Calculated data: surface energy, density of states near the Fermi level and net spin moment per atom of 14 films that contain manganese. Method: PBEsol. Program: FLEUR.

```
crystal        crystal structure    film  surface energy (J/m²)  DOS within 0.2 eV of the Fermi level (states/eV per atom)  net moment per atom (μB)
MnFe2Co(110)              P4/mmm   7.8 Å                    3.0                                                        1.3                     2.058
MnFeNi2(110)                Pmmm   8.1 Å                    2.5                                                        1.2                     1.730
MnNi3(111)            Cu3Au type   8.1 Å                    2.4                                                        1.2                     1.276
Mn3Sn(0001)             P6_3/mmc   8.5 Å                    1.9                                                        1.1                     1.605
MnAlCo2(110)             Heusler   9.9 Å                    2.7                                                        0.9                     1.045
LaMn2Si2(101)             I4/mmm  11.1 Å                    2.0                                                        0.8                     0.840
MnGaNi2(100)              I4/mmm   7.5 Å                    2.1                                                        0.8                     1.032
MnCo2Ge(110)             Heusler   8.0 Å                    2.2                                                        0.7                     1.129
La2MnGa6(111)              Fm-3m   5.1 Å                    1.3                                                        0.7                     0.206
MnP(001)                    Pnma  11.6 Å                    2.5                                                        0.7                     0.782
Mn2CoAu(110)              P4/mmm   8.4 Å                    1.9                                                        0.6                     2.246
MnBi(11-20)            NiAs type   8.4 Å                    0.9                                                        0.6                     1.760
Mn2PdPt(110)                Pmmm   8.9 Å                    1.6                                                        0.5                     2.212
MnO(001)               rock salt   4.3 Å                    0.6                                                        0.4                     2.378
```

The surface energy of MnFe2Co(110) is 3.0 J/m², the highest here. The surface energy of MnO(001) is 0.6 J/m², the lowest here. A higher surface energy mostly goes with a higher density of states near the Fermi level in this table. Compare MnP(001) with Mn3Sn(0001). MnP(001) has the higher surface energy (2.5 J/m² against 1.9 J/m²), but its density of states near the Fermi level is lower (0.7 states/eV per atom against 1.1 states/eV per atom). Crystals that contain cobalt number 4. On average their surface energy is 2.5 J/m². For the remaining crystals it is 1.8 J/m².